The table below lists the density and volume per atom of 11 crystals that contain indium, calculated with MACE-MPA-0 in MACE. The mean atomic mass listed was obtained from the formula of each crystal.

\begin{tabular}{lrrr}
\hline
crystal & density (g/cm³) & volume per atom (Å³) & mean atomic mass (u) \\
\hline
GaInTe2 (R-3m) & 6.4 & 28.395 & 109.94 \\
InSn (CsCl type) & 7.1 & 27.347 & 116.76 \\
KIn2PC (P4mm) & 3.8 & 26.987 & 62.34 \\
NaIn (Fd-3m) & 4.4 & 25.852 & 68.91 \\
GaIn3Se4 (Cmmm) & 6.0 & 25.400 & 91.26 \\
Ga2In2AsP3 (R3m) & 4.6 & 24.460 & 67.12 \\
InAu (CsCl type) & 12.2 & 21.189 & 155.89 \\
Ga2In2AsN3 (Pmm2) & 6.2 & 16.285 & 60.75 \\
NaZr2InO6 (P4/mmm) & 4.8 & 14.383 & 41.63 \\
InAlN2 (Cm) & 5.4 & 13.102 & 42.45 \\
Sc2AlInN4 (I4/mmm) & 5.3 & 11.185 & 35.97 \\
\hline
\end{tabular}

The upper end of the volume per atom range was 28.395 Å³, for GaInTe2. The lower end was 11.185 Å³, for Sc2AlInN4. A larger volume per atom mostly went together with a higher mean atomic mass.

Against the tendency, KIn2PC shows a larger volume per atom than InAu (26.987 Å³ vs. 21.189 Å³), while its mean atomic mass is lower (62.34 u vs. 155.89 u). Similar volume per atom did not mean similar mean atomic mass here: InSn and KIn2PC had 27.347 Å³ and 26.987 Å³, but 116.76 u and 62.34 u. The 3 crystals that contain nitrogen had a mean volume per atom of 13.524 Å³, the others one of 24.252 Å³.